# Computed electron affinity, ionisation energy and minimum direct gap of films with (110) faces

The table below lists 17 films with (110) faces together with their electron affinity, ionisation energy and minimum direct gap, all of which were calculated with HSE06@PBE in GPAW 26.7.0. The structures used here were not relaxed with the same method but had been relaxed beforehand with PBE.

```
crystal           crystal structure                     film  electron affinity (eV)  ionisation energy (eV)  minimum direct gap (eV)
In3AsP2(110)                      –  13 Å, As at the surface                     3.9                    5.33                     1.45
RbKCl2(110)                  P4/mmm                   16.4 Å                     1.1                    7.09                     6.02
HfSiO4(110)                I4_1/amd                    7.0 Å                     3.2                    9.12                     5.96
Cs2PtBr4Cl2(110)                  –   8 Å, Cl at the surface                     4.4                    7.27                     2.86
SrF2(110)                  fluorite                   10.4 Å                     0.8                    8.25                     7.42
ZnTe(110)               zinc blende                    6.6 Å                     3.4                    5.75                     2.54
CsI(110)                  rock salt                   11.1 Å                     1.5                    5.85                     4.36
Na2BrF(110)                  P4/mmm                   14.0 Å                     1.8                    7.76                     6.13
NaAlAsI(110)                   Fmmm                   14.7 Å                     3.4                    4.62                     1.33
GaN(110)                zinc blende                    8.0 Å                     4.1                    6.61                     2.64
BAs(110)                zinc blende                   20.4 Å                     4.3                    5.41                     2.27
HfO2(110)                  I4_1/amd                    7.1 Å                     2.2                    7.19                     5.01
MgCdO2(110)                  P4/mmm                    4.6 Å                     3.6                    5.38                     3.40
SiSe2(110)                    I-42d                   10.6 Å                     3.9                    6.83                     2.92
SnC(110)                zinc blende          7.2 Å, H-capped                     2.2                    5.05                     2.86
CdSe(110)               zinc blende                    6.6 Å                     4.0                    6.23                     2.20
Na2S(110)              antifluorite                   13.9 Å                     2.2                    5.32                     3.26
```

If we order the crystals by minimum direct gap, we see that those with a larger minimum direct gap mostly have a smaller electron affinity, though not in every case. Cs2PtBr4Cl2(110) and NaAlAsI(110) run against this tendency. Cs2PtBr4Cl2(110) has the larger minimum direct gap (2.86 eV against 1.33 eV), while its electron affinity of 4.4 eV is larger than the 3.4 eV of NaAlAsI(110). The 3 crystals that contain arsenic have a mean minimum direct gap of 1.68 eV, compared with 4.11 eV for the remaining ones. RbKCl2(110) and HfSiO4(110) have nearly the same minimum direct gap, 6.02 eV and 5.96 eV, yet their electron affinity differs clearly, at 1.1 eV and 3.2 eV respectively.